**Mean nearest-neighbour distance, maximum atomic spin moment, work function and density of states near the Fermi level across films with (001) faces**

I calculated the mean nearest-neighbour distance, maximum atomic spin moment, work function and density of states near the Fermi level for 10 films with (001) faces with PBEsol, using VASP, and put the results in the table below.

```
crystal,crystal structure,film,mean nearest-neighbour distance (Å),max. spin moment of an atom (μB),work function (eV),DOS within 0.2 eV of the Fermi level (states/eV per atom)
CoPt(001),C2/m,4.4 Å,2.50,1.97,5.412,1.196
Ni4Pd(001),C2/m,5.3 Å,2.43,0.80,4.686,1.865
NiCu(001),C2/m,4.2 Å,2.41,0.37,4.704,1.344
Ni(001),fcc,3.5 Å,2.37,0.71,5.154,1.704
Fe2Si(001),I4/mmm,8.8 Å,2.36,2.20,4.644,1.017
Co3NiPd(001),–,"8 Å, Ni at the surface",2.36,1.87,4.563,1.368
FeCoNiO3(001),–,"13 Å, Ni at the surface",2.06,3.68,4.404,0.881
FeB(001),–,"7 Å, B at the surface",1.93,1.67,5.105,0.801
Cr5Se4O6(001),–,"7 Å, Se at the surface",1.91,2.63,4.702,0.515
VO2(001),P4_2/mnm,5.6 Å,1.78,1.10,4.810,0.500
```

As a rule, a larger mean nearest-neighbour distance goes along with a higher density of states near the Fermi level in this table, though it doesn't hold for every pair. CoPt(001) and Ni(001) go against it. The mean nearest-neighbour distance of CoPt(001) is larger than that of Ni(001) (2.50 Å and 2.37 Å), but the density of states near the Fermi level of CoPt(001) is lower: 1.196 states/eV per atom compared with 1.704 states/eV per atom.